# Maximum zone-centre phonon frequency without LO shift, formation energy, elastic constant C44 and bulk modulus of crystals of two elements

Calculations with PW91 in VASP 6.6.1 gave maximum zone-centre phonon frequency without LO shift, formation energy, elastic constant C44 and bulk modulus for 8 crystals of two elements, as tabulated below.

\begin{tabular}{lrrrrr}
\hline
crystal & structure & max. phonon at Γ, no LO shift (cm⁻¹) & formation energy (eV/atom) & C44 (GPa) & bulk modulus (GPa) \\
\hline
Bi5Sb3 & R3m & 125.5 & 0.00 & 14.42 & 33 \\
Nb3W & P4/mmm & 233.5 & -0.02 & 28.26 & 201 \\
TaNb & CsCl type & 185.7 & 0.00 & 41.71 & 185 \\
HfRu & CsCl type & 160.0 & -0.80 & 76.95 & 199 \\
ZrN & rock salt & 477.1 & -1.81 & 119.46 & 251 \\
VN & rock salt & 360.3 & -1.02 & 130.58 & 319 \\
ScN & rock salt & 282.1 & -1.97 & 166.47 & 202 \\
SiC & zinc blende & 774.4 & -0.28 & 241.18 & 212 \\
\hline
\end{tabular}

Maximum zone-centre phonon frequency without LO shift generally follows elastic constant C44: crystals whose elastic constant C44 is higher mostly have a higher maximum zone-centre phonon frequency without LO shift. HfRu and Nb3W do not fit this pattern. Elastic constant C44 is higher for HfRu (76.95 GPa against 28.26 GPa), while its maximum zone-centre phonon frequency without LO shift is lower (160.0 cm⁻¹ against 233.5 cm⁻¹). ScN and ZrN also break the tendency. ScN has the higher elastic constant C44 of the two, 166.47 GPa against 119.46 GPa, but its maximum zone-centre phonon frequency without LO shift of 282.1 cm⁻¹ is lower than the 477.1 cm⁻¹ of ZrN. SiC has the highest elastic constant C44, 241.18 GPa, and Bi5Sb3 the lowest, 14.42 GPa.